Calculated values of the mean nearest-neighbour distance, work function and energy above the bulk for 10 sheets that contain niobium are summarized below. The calculations used rVV10 as implemented in the unnamed code.

| crystal | form | mean nearest-neighbour distance (Å) | work function (eV) | energy above the bulk (J/m²) |
|---|---|---|---|---|
| NbW2S6 | single layer | 2.4445 | 5.9 | 0.485 |
| Nb2W2MoS10 | 2 layers | 2.4451 | 6.0 | 0.508 |
| NbMoS4 | 2 layers | 2.4531 | 6.2 | 0.530 |
| Nb2PdSe2S4 | 2 layers | 2.4646 | 5.5 | 0.468 |
| Ta3NbS8 | 3 layers | 2.4973 | 5.3 | 0.483 |
| NbS2 | 4 layers | 2.5043 | 6.2 | 0.460 |
| TaNbPdSe6 | single layer | 2.5694 | 5.3 | 0.438 |
| Nb3ReSe8 | 2 layers | 2.5973 | 5.5 | 0.498 |
| TiNbSe | single layer | 2.6989 | 4.5 | 0.564 |
| NbWTe4 | single layer | 2.7828 | 5.1 | 0.501 |

In general, the mean nearest-neighbour distance is smaller where the work function is larger, with some exceptions. Compared with NbW2S6, NbS2 has a larger work function (6.2 eV versus 5.9 eV) but a mean nearest-neighbour distance that is larger (2.5043 Å versus 2.4445 Å), contrary to the general tendency. Of all entries, NbWTe4 shows the largest mean nearest-neighbour distance and NbW2S6 the smallest, at 2.7828 Å and 2.4445 Å respectively.